This memo reports maximum gap near the Fermi level and distance to the site's neighbours for 9 silicon-doped crystals that contain oxygen. All values come from r2SCAN calculations in VASP.

| crystal | crystal structure | defect | max. gap near the Fermi level (eV) | mean distance to neighbours (Å) |
|---|---|---|---|---|
| ZnN2O6 | Pa-3 | Si-doped, cell of 36 atoms | 3.4 | 1.5559 |
| AlPO4 | C222_1 | Si-doped, cell of 24 atoms | 6.2 | 1.6239 |
| Ge3Sb2O9 | – | Si-doped, sheet, cell of 28 atoms | 4.7 | 1.6247 |
| CaBi2O4 | Imma | Si-doped, cell of 28 atoms | 2.1 | 1.6771 |
| ZrHf3O8 | Amm2 | Si-doped, cell of 24 atoms | 4.4 | 1.6901 |
| MgAlInO4 | Imma | Si-doped, cell of 28 atoms | 3.4 | 1.8172 |
| GaInCu2O4 | P-3m1 | Si-doped, cell of 32 atoms | 0.6 | 1.8626 |
| SnO2 | P4_2/mnm | Si-doped, cell of 24 atoms | 1.3 | 2.2204 |
| LiNbO2 | P6_3/mmc | Si-doped, cell of 32 atoms | 1.3 | 2.5682 |

The distance to the site's neighbours and the maximum gap near the Fermi level mostly move in opposite directions across the table. One exception is Si-doped Ge3Sb2O9 compared with Si-doped ZnN2O6. Its distance to the site's neighbours is larger (1.6247 Å against 1.5559 Å), while its maximum gap near the Fermi level is larger (4.7 eV against 3.4 eV). Si-doped AlPO4 tops the table in maximum gap near the Fermi level with 6.2 eV. Si-doped GaInCu2O4 sits at the bottom with 0.6 eV. Si-doped CaBi2O4 and Si-doped ZrHf3O8 agree closely in distance to the site's neighbours at 1.6771 Å and 1.6901 Å, but their maximum gaps near the Fermi level of 2.1 eV and 4.4 eV are clearly apart.